Volume per atom, effective electron mass and density of crystals of space group C2/c

This table covers 7 crystals of space group C2/c. Its columns give the volume per atom, effective electron mass and density. The numbers come from PBE calculations run in SIESTA 5.4.2. The column with the mean atomic mass needs no calculation. You can get it from the formula alone.

| crystal | mean atomic mass (u) | volume per atom (Å³) | electron mass (mₑ) | density (g/cm³) |
|---|---|---|---|---|
| CaCrCl5 | 38 | 24.2 | 1.155 | 2.6 |
| Zr3HfS8 | 59 | 21.0 | 0.762 | 4.7 |
| Ba2HgO3 | 87 | 20.1 | 0.443 | 7.2 |
| VAg3O4 | 55 | 15.0 | 1.254 | 6.1 |
| Y2ZrO5 | 44 | 14.5 | 2.442 | 5.0 |
| NiH2SeO5 | 24 | 10.6 | 2.284 | 3.8 |
| Li2CO3 | 12 | 10.1 | 1.856 | 2.0 |

The effective electron mass is largest for Y2ZrO5. Its value is 2.442 mₑ. The effective electron mass is smallest for Ba2HgO3. Its value is 0.443 mₑ. A pattern appears when we sort by volume per atom. As the volume per atom becomes larger, the effective electron mass mostly becomes smaller. Some crystals may break the pattern. Here is one exception. The volume per atom of CaCrCl5 is 24.2 Å³, and that of Ba2HgO3 is 20.1 Å³. So CaCrCl5 has the larger volume per atom. But the effective electron mass of CaCrCl5 is larger: 1.155 mₑ, compared with 0.443 mₑ for Ba2HgO3.